Computed elastic constant C12 and mean nearest-neighbour distance for crystals of space group R-3m

The table lists elastic constant C12 and mean nearest-neighbour distance for 9 crystals of space group R-3m. We compute all values with PET-MAD-S 1.6 in UPET 0.3.1.

<table>
<tr><th>crystal</th><th>C12 (GPa)</th><th>mean nearest-neighbour distance (Å)</th></tr>
<tr><td>Hf2Mo2CN3</td><td>174</td><td>2.2141</td></tr>
<tr><td>Y2Sc2Al3N7</td><td>132</td><td>2.1894</td></tr>
<tr><td>SrMgF4</td><td>95</td><td>2.1825</td></tr>
<tr><td>LiAgH2</td><td>56</td><td>2.1004</td></tr>
<tr><td>AlAuTe2</td><td>55</td><td>2.8823</td></tr>
<tr><td>AgSn2As2</td><td>41</td><td>2.7500</td></tr>
<tr><td>Sc2GeS</td><td>37</td><td>2.6838</td></tr>
<tr><td>Zr3PtS8</td><td>26</td><td>2.4866</td></tr>
<tr><td>Ca4Li2CdHg</td><td>15</td><td>3.2892</td></tr>
</table>

The table shows the elastic constant C12 mostly running against the mean nearest-neighbour distance: larger mean nearest-neighbour distance, lower elastic constant C12. Hf2Mo2CN3 and LiAgH2 do not fit the tendency. With the larger mean nearest-neighbour distance (2.2141 Å against 2.1004 Å), Hf2Mo2CN3 still has the higher elastic constant C12 (174 GPa against 56 GPa). The mean nearest-neighbour distance hardly separates Hf2Mo2CN3 (2.2141 Å) from SrMgF4 (2.1825 Å). The elastic constant C12 does, with 174 GPa against 95 GPa. Ca4Li2CdHg has the largest mean nearest-neighbour distance in the table, at 3.2892 Å, and LiAgH2 the smallest, at 2.1004 Å.